Calculated surface energy, density of states near the Fermi level and work function for films with (010) faces that contain germanium

This memo covers 10 films with (010) faces that contain germanium. For each one the table gives surface energy, density of states near the Fermi level and work function, as calculated with PBE in VASP.

```
crystal           crystal structure    film  surface energy (J/m²)  DOS within 0.2 eV of the Fermi level (states/eV per atom)  work function (eV)
HfTiGe2(010)                   Amm2   3.8 Å                    1.7                                                        1.2               4.126
Ti3CoPd2Ge3(010)               Amm2   5.7 Å                    1.9                                                        1.0               3.933
W2MoSi5Ge(010)                   Cm   6.9 Å                    2.1                                                        0.7               4.304
SrZrAl2Ge2(010)                Imm2   6.4 Å                    0.8                                                        0.7               3.732
TiGe2(010)                     Fddd  10.8 Å                    1.3                                                        0.5               4.538
MoGe2(010)                     Pnma   5.2 Å                    1.6                                                        0.5               4.549
NiPtGe2(010)                 P2_1/m   3.6 Å                    0.9                                                        0.5               4.879
PdPtSiGe(010)                Pmc2_1  12.3 Å                    1.6                                                        0.5               4.683
PtGe2(010)                     Pnnm  15.7 Å                    1.0                                                        0.5               4.524
Si5GeC2(010)                     Cm  10.6 Å                    0.9                                                        0.2               4.558
```

In most cases a larger work function goes along with a lower density of states near the Fermi level. HfTiGe2(010) and SrZrAl2Ge2(010) are a case where it does not hold. HfTiGe2(010) has 4.126 eV for work function and SrZrAl2Ge2(010) has 3.732 eV, yet the density of states near the Fermi level of HfTiGe2(010) is higher, at 1.2 states/eV per atom against 0.7 states/eV per atom.

Likewise, NiPtGe2(010) has a larger work function than Si5GeC2(010) (4.879 eV against 4.558 eV), but a density of states near the Fermi level that is higher (0.5 states/eV per atom against 0.2 states/eV per atom). Of all the crystals listed, NiPtGe2(010) has the largest work function (4.879 eV) and SrZrAl2Ge2(010) the smallest (3.732 eV). Taking the 3 crystals that contain platinum as one group, their mean work function is 4.695 eV, while the rest of the table averages 4.249 eV.